# Shear modulus, bulk modulus, minimum optical phonon frequency and minimum direct gap of crystals of four elements

For this part of the report, 9 crystals of four elements were calculated with PBEsol+D3(BJ) in SIESTA, and their shear modulus, bulk modulus, minimum optical phonon frequency and minimum direct gap are given in the table.

```
crystal,shear modulus (GPa),bulk modulus (GPa),min. optical phonon at Γ (cm⁻¹),minimum direct gap (eV)
Mg4CdSe3S2 (I-4m2),14.8,54,39.6,2.157
Li2CdSnS4 (I-42m),15.0,45,68.2,1.907
ZnAlAsSe (R3m),32.2,70,56.4,1.677
MgCd3Se2S2 (R3m),14.7,60,25.6,1.008
Mg2HgTe2Se (I-4m2),11.0,44,20.8,1.006
Mg4CdTeS4 (R3m),5.9,54,15.1,0.740
AlHgAsSe (R3m),24.0,67,33.0,0.490
Cd3HgSe2S2 (Pmm2),12.1,62,11.6,0.461
Zn2HgTe2Se (I-4m2),16.5,53,16.7,0.381
```

At the top end, the minimum direct gap of Mg4CdSe3S2 was 2.157 eV. At the bottom end was Zn2HgTe2Se, with a minimum direct gap of 0.381 eV. Crystals with a higher minimum optical phonon frequency tended to have a larger minimum direct gap as well. This did not hold for AlHgAsSe and Mg2HgTe2Se. The minimum optical phonon frequency of AlHgAsSe was higher, 33.0 cm⁻¹ against 20.8 cm⁻¹, yet its minimum direct gap was smaller, 0.490 eV against 1.006 eV.